Lattice parameter a and estimated Vickers hardness of crystals of space group P3m1 that contain arsenic

This exercise uses 11 crystals of space group P3m1 that contain arsenic. Their lattice parameter a and estimated Vickers hardness come from calculations with MACE-MPA-0 in MACE. The mean atomic mass does not come from the calculations. It is found from the formula alone.

\begin{tabular}{lrrr}
\hline
crystal & a (Å) & estimated Vickers hardness (GPa) & mean atomic mass (u) \\
\hline
AlGa5SbAs5 & 4.11 & 4.5 & 72.66 \\
GaIn2As3 & 4.29 & 3.3 & 87.35 \\
GaB3As4 & 3.47 & 6.7 & 50.23 \\
AlGa2As2P & 4.00 & 5.8 & 57.87 \\
AlGa2Sb2As & 4.26 & 4.0 & 80.81 \\
AlIn2SbAs2 & 4.37 & 3.2 & 88.04 \\
Ga3As2P & 4.00 & 5.8 & 65.00 \\
Al2Ga4As5P & 4.03 & 5.3 & 61.54 \\
Al2SbAs & 4.20 & 4.2 & 62.66 \\
In6As5N & 4.25 & 2.9 & 89.79 \\
Al2Ga6As7P & 4.03 & 5.1 & 64.23 \\
\hline
\end{tabular}

Of all the crystals, GaB3As4 has the highest estimated Vickers hardness. It is 6.7 GPa. At the other end stands In6As5N, with 2.9 GPa. As a rule, the lattice parameter a is smaller in the crystals whose estimated Vickers hardness is higher. The rule is not strict. Compare GaIn2As3 and In6As5N. The estimated Vickers hardness is higher for GaIn2As3, 3.3 GPa against 2.9 GPa. Still, the lattice parameter a of GaIn2As3 is larger, 4.29 Å against 4.25 Å. Split the table in two. The 3 crystals that contain indium have a mean estimated Vickers hardness of 3.1 GPa. The rest have 5.2 GPa.